Computed Debye temperature and lattice parameter c across crystals of the NiAs type

For 16 crystals of the NiAs type, I calculated Debye temperature and lattice parameter c with PET-MAD-S 1.6 in UPET, and the table collects them.

| crystal | elastic Debye temperature (K) | c (Å) |
|---|---|---|
| ZnCu | 350.73 | 8.28 |
| HfC | 434.44 | 5.77 |
| SiC | 1121.77 | 4.76 |
| ThBi | 161.17 | 7.74 |
| CdTe | 90.72 | 7.15 |
| InAs | 170.45 | 6.81 |
| TaC | 534.30 | 5.51 |
| AlP | 499.78 | 5.73 |
| YN | 530.25 | 5.98 |
| SiGe | 336.94 | 5.98 |
| NbS | 487.97 | 6.68 |
| AlN | 1104.45 | 4.86 |
| AlAs | 316.42 | 6.00 |
| AlCu | 430.69 | 8.07 |
| GaAs | 189.18 | 6.38 |
| NbC | 650.28 | 5.53 |

Crystals with a higher Debye temperature mostly have a smaller lattice parameter c, though not in every case. An exception shows up with ZnCu, whose Debye temperature of 350.73 K is higher than that of InAs (170.45 K). Its lattice parameter c, 8.28 Å, is nonetheless larger than the 6.81 Å of InAs. Averaged over the 4 crystals that contain carbon, the Debye temperature is 685.20 K, compared with 389.06 K for the rest.